### Crystals that contain cobalt: Young's modulus, elastic constant C13 and maximum zone-centre phonon frequency without LO shift

For 10 crystals that contain cobalt, the Young's modulus, elastic constant C13 and maximum zone-centre phonon frequency without LO shift were calculated with MACE-MPA-0 in MACE, and the results are collected in the table.

```
crystal,structure,Young's modulus (GPa),C13 (GPa),"max. phonon at Γ, no LO shift (cm⁻¹)"
Na2MnCoAs2,P-4m2,53,17,223
CoNiSn4,P4/nmm,89,47,195
GaInCo2Cu2,P-6m2,125,62,256
Mn2AlInCo4,R-3m,208,77,346
TaCrCo,P3m1,160,126,204
AlFeCo2,P4/mmm,271,135,307
Co2Ni2IrSi10,R3m,145,139,359
V2CoNiSi2,P-4m2,188,145,356
Co4Pd,I4/mmm,240,162,217
Fe6CoPt5,P4/mmm,238,181,241
```

As a rule, the crystals with the higher elastic constant C13 are also those whose Young's modulus is higher. One counterexample is Co2Ni2IrSi10, whose elastic constant C13 of 139 GPa is higher than that of Mn2AlInCo4 (77 GPa), although its Young's modulus, 145 GPa, is lower than the 208 GPa of Mn2AlInCo4. Among these crystals, the elastic constant C13 is highest for Fe6CoPt5 and lowest for Na2MnCoAs2, at 181 GPa and 17 GPa respectively. These calculations say nothing about whether each crystal can be made, and some of the crystals exist only on paper.